Computed Young's modulus, transverse speed of sound and Poisson's ratio for crystals of space group C2/m

Each row of the table is one of 9 crystals of space group C2/m, and the columns give the Young's modulus, transverse speed of sound and Poisson's ratio. These values were obtained by calculation with MACE-MPA-0 in MACE 0.3.16.

| crystal | Young's modulus (GPa) | transverse speed of sound (km/s) | Poisson's ratio |
|---|---|---|---|
| Pb2SeS | 59 | 1.737 | 0.287 |
| ScIn3Cu4O8 | 92 | 2.429 | 0.365 |
| CoCu2Ag | 124 | 2.249 | 0.340 |
| MgCd6O7 | 124 | 2.513 | 0.332 |
| Pt6SiGe3 | 147 | 1.919 | 0.365 |
| YAl2Cu3O6 | 157 | 3.464 | 0.312 |
| Mg3Zn2O5 | 224 | 4.268 | 0.267 |
| Ti2Ta4N3 | 291 | 3.013 | 0.324 |
| ZrHfTi2N4 | 339 | 4.048 | 0.276 |

Of all the crystals listed, Mg3Zn2O5 has the highest transverse speed of sound and Pb2SeS the lowest transverse speed of sound, with 4.268 km/s and 1.737 km/s. In this table, transverse speed of sound and Young's modulus tend to move in the same direction, with a higher transverse speed of sound in most cases pairing with a higher Young's modulus. Not every pair follows this rule. ScIn3Cu4O8 has a higher transverse speed of sound than Pt6SiGe3 (2.429 km/s against 1.919 km/s), yet its Young's modulus is lower: 92 GPa against 147 GPa.